With PBEsol in VASP, the mean nearest-neighbour distance and band gap were calculated for 9 crystals of space group Pmn2_1 that contain tellurium. The table collects the results. Unlike the other columns, the mean atomic mass was not calculated but taken from the formula.

| crystal | mean nearest-neighbour distance (Å) | band gap (eV) | mean atomic mass (u) |
|---|---|---|---|
| Zn3TeN4 | 1.9824 | 0.370 | 47 |
| VTeO | 2.2077 | 0.000 | 65 |
| NbTeO | 2.2881 | 0.000 | 79 |
| Cd2TeS | 2.5958 | 0.321 | 96 |
| TaTeO | 2.2919 | 0.000 | 108 |
| GaInTe2 | 2.7543 | 0.000 | 110 |
| Mg2ZnCdHg2Te6 | 2.7450 | 0.620 | 116 |
| HgCdTe2 | 2.8154 | 0.000 | 142 |
| OsSnTe | 2.6173 | 0.507 | 146 |

As a tendency, mean atomic mass and mean nearest-neighbour distance rise together. Entries with a higher mean atomic mass generally show a larger mean nearest-neighbour distance. For OsSnTe and GaInTe2 the tendency is reversed: mean atomic mass 146 u against 110 u, mean nearest-neighbour distance 2.6173 Å against 2.7543 Å, so OsSnTe has the higher mean atomic mass but the smaller mean nearest-neighbour distance.

In the series VTeO 2.2077 Å, NbTeO 2.2881 Å, TaTeO 2.2919 Å, only one element changes, moving down its group, and the mean nearest-neighbour distance rises step by step. With mean atomic mass values of 108 u and 110 u, TaTeO and GaInTe2 are almost alike in this respect. Their mean nearest-neighbour distance, however, differs clearly, at 2.2919 Å and 2.7543 Å. At the top end of the mean nearest-neighbour distance range stands HgCdTe2 with 2.8154 Å. The bottom end is Zn3TeN4 with 1.9824 Å.